Crystals of space group R3m: calculated band gaps

This table collects calculated band gaps for 8 crystals of space group R3m, obtained with SCAN in VASP. Before these calculations, all structures had been relaxed with LDA. Mean atomic masses are taken from the formulas, while all other values are calculated.

| crystal | band gap (eV) | mean atomic mass (u) |
|---|---|---|
| Al4SiC2 | 0.000 | 23 |
| Al3BSb4 | 0.000 | 72 |
| AlBSbAs | 0.000 | 59 |
| Zn5TeSe4 | 0.997 | 77 |
| SiC | 2.353 | 20 |
| InAlSb2 | 0.835 | 96 |
| InBSbAs | 0.000 | 81 |
| Hf2AgIrSn2 | 0.945 | 149 |

A mean band gap of 0.000 eV holds for the 3 crystals that contain boron, and a mean of 1.026 eV for all others. Sorting by band gap gives no clear order in mean atomic mass. Some of these crystals exist only on paper, and calculations of this kind do not establish whether all of them can be made.